## Calculated density of states near the Fermi level and work function for films with (110) faces

This table records the density of states near the Fermi level and work function obtained for 14 films with (110) faces. All values were calculated with PBEsol in Quantum ESPRESSO. Structural relaxation had been done earlier with PBE, and those structures were used as input.

\begin{tabular}{lrrrr}
\hline
crystal & crystal structure & film & DOS within 0.2 eV of the Fermi level (states/eV per atom) & work function (eV) \\
\hline
NiPtRu2(110) & P4mm & 3.8 Å & 1.6 & 5.28 \\
TiN(110) & rock salt & 6.0 Å & 0.5 & 3.36 \\
B3SbP2(110) & – & 10 Å, Sb at the surface & 0.2 & 4.05 \\
FeNi(110) & P4/mmm & 10.7 Å & 0.9 & 4.71 \\
AlNi(110) & CsCl type & 8.2 Å & 0.5 & 4.85 \\
NbMo(110) & CsCl type & 13.7 Å & 0.8 & 4.59 \\
AlCo(110) & – & 10 Å, Al at the surface & 0.6 & 4.96 \\
Ni4Mo(110) & I4/m & 4.1 Å & 1.4 & 4.72 \\
ZrN(110) & rock salt & 9.7 Å & 0.4 & 2.82 \\
NiPt(110) & – & 8 Å, Pt at the surface & 1.7 & 5.38 \\
AlFe(110) & – & 8 Å, Al at the surface & 1.0 & 4.66 \\
Al2NiRh(110) & P4/mmm & 4.2 Å & 0.6 & 4.87 \\
Al6Co(110) & Immm & 11.3 Å & 0.5 & 4.30 \\
Nb(110) & bcc & 9.4 Å & 1.3 & 4.61 \\
\hline
\end{tabular}

As a tendency, the work function was larger for crystals with a higher density of states near the Fermi level. Nb(110) was an exception when compared with AlCo(110). Its density of states near the Fermi level was higher, 1.3 states/eV per atom against 0.6 states/eV per atom, and yet its work function was smaller, 4.61 eV against 4.96 eV. The highest density of states near the Fermi level was found for NiPt(110), at 1.7 states/eV per atom. The lowest density of states near the Fermi level belonged to B3SbP2(110), at 0.2 states/eV per atom.